Debye temperature, lattice parameter a, lattice parameter b and Poisson's ratio of crystals of space group Pmmm that contain nitrogen: calculated values

The table lists 15 crystals of space group Pmmm that contain nitrogen together with their Debye temperature, lattice parameter a, lattice parameter b and Poisson's ratio. All values were calculated with PBEsol in VASP 6.6.1.

| crystal | elastic Debye temperature (K) | a (Å) | b (Å) | Poisson's ratio |
|---|---|---|---|---|
| Sc2AlGaN4 | 851.2 | 3.062 | 4.346 | 0.21 |
| Sc3AlN4 | 926.2 | 3.092 | 4.424 | 0.20 |
| Sc2AlInN4 | 764.0 | 3.103 | 4.470 | 0.22 |
| ZrHfTi2N4 | 700.0 | 3.106 | 4.383 | 0.24 |
| Sc3GaN4 | 791.2 | 3.128 | 4.458 | 0.23 |
| YSc2AlN4 | 790.3 | 3.137 | 4.593 | 0.22 |
| YSc2GaN4 | 673.6 | 3.177 | 4.637 | 0.26 |
| Sc3InN4 | 728.0 | 3.204 | 4.528 | 0.23 |
| YSc3In2N6 | 636.4 | 3.256 | 4.655 | 0.24 |
| Zr2CN | 719.0 | 3.270 | 4.611 | 0.21 |
| YSc2InN4 | 640.7 | 3.276 | 4.671 | 0.24 |
| YScIn2N4 | 574.9 | 3.285 | 4.705 | 0.23 |
| Y3ScIn2N6 | 586.8 | 3.360 | 4.727 | 0.23 |
| Y2InN3 | 554.1 | 3.399 | 4.814 | 0.23 |
| Li5MoAsPN | 545.9 | 3.946 | 5.318 | 0.23 |

A tendency appears when we sort by the Debye temperature. As the Debye temperature becomes higher, the lattice parameter a mostly becomes smaller. Sc3GaN4 and Sc2AlInN4 run against this tendency. Although Sc3GaN4 has the higher Debye temperature (791.2 K, compared with 764.0 K for Sc2AlInN4), its lattice parameter a of 3.128 Å is larger than the 3.103 Å of Sc2AlInN4. The highest Debye temperature in the table belongs to Sc3AlN4, at 926.2 K. The lowest belongs to Li5MoAsPN, at 545.9 K. Some crystals here contain aluminium, namely 4 of them. Their Debye temperature averages 832.9 K. The rest average 650.1 K.